The following table contains calculated values: the density, mean nearest-neighbour distance and minimum direct gap of 8 crystals of space group R3m that contain sulfur, obtained with rVV10 in VASP 6.6.1.

| crystal | density (g/cm³) | mean nearest-neighbour distance (Å) | minimum direct gap (eV) |
|---|---|---|---|
| ZnS | 3.978 | 2.3629 | 1.8 |
| InS | 4.477 | 2.5676 | 0.4 |
| MoS2 | 4.810 | 2.4364 | 1.6 |
| GeBiSbS4 | 5.079 | 2.7231 | 0.3 |
| SnBiSbS4 | 5.288 | 2.8192 | 0.5 |
| InBi2SbS6 | 5.530 | 2.7504 | 0.6 |
| InBiS3 | 5.588 | 2.7111 | 1.0 |
| WS2 | 7.385 | 2.4429 | 1.8 |

The mean nearest-neighbour distance is largest for SnBiSbS4, at 2.8192 Å, and smallest for ZnS, at 2.3629 Å. On the whole, the crystals with the larger mean nearest-neighbour distance are those with the smaller minimum direct gap. Not every pair follows this pattern. For SnBiSbS4 the mean nearest-neighbour distance is 2.8192 Å and for GeBiSbS4 it is 2.7231 Å, so SnBiSbS4 has the larger mean nearest-neighbour distance, yet the minimum direct gap of SnBiSbS4, 0.5 eV, is larger than the 0.3 eV of GeBiSbS4. Comparing InBi2SbS6 with InS yields one more exception: the mean nearest-neighbour distance is larger for InBi2SbS6 (2.7504 Å) than for InS (2.5676 Å), but the minimum direct gap of InBi2SbS6 (0.6 eV) is larger than that of InS (0.4 eV). Although the mean nearest-neighbour distance is almost equal for GeBiSbS4 (2.7231 Å) and InBiS3 (2.7111 Å), the minimum direct gap differs markedly, at 0.3 eV against 1.0 eV.